# Calculated formation energy and maximum atomic spin moment for crystals that contain niobium

The formation energy and maximum atomic spin moment of 8 crystals that contain niobium are tabulated below. I obtained them from calculations with PBEsol, carried out in Quantum ESPRESSO. The column with the mean atomic mass comes from the formula alone.

```
crystal,mean atomic mass (u),formation energy (eV/atom),max. spin moment of an atom (μB)
Li2Nb3MnO8 (R3m),34.0,-2.3363,3.43
HfNb2VO8 (Cmmm),45.3,-2.8240,1.44
Nb3VO8 (C222),38.1,-2.5667,0.61
Nb2MnB2 (P4/mbm),52.5,-0.6938,0.44
Ta2Nb2CrN5 (P-6m2),67.0,-1.1626,0.35
Nb4CrN5 (P-6m2),49.4,-1.1673,0.32
HfTi2NbO8 (C222),41.3,-3.1070,0.12
Nb3Ru3CN5 (P4mm),55.3,-0.3180,0.10
```

Of all entries, Nb3Ru3CN5 shows the highest formation energy (−0.3180 eV/atom), while HfTi2NbO8 shows the lowest formation energy (−3.1070 eV/atom). The data show a positive link between mean atomic mass and formation energy, although some crystals may not follow it. Not every crystal fits. Compared with Li2Nb3MnO8, HfNb2VO8 has a higher mean atomic mass (45.3 u versus 34.0 u) but a lower formation energy (−2.8240 eV/atom versus −2.3363 eV/atom).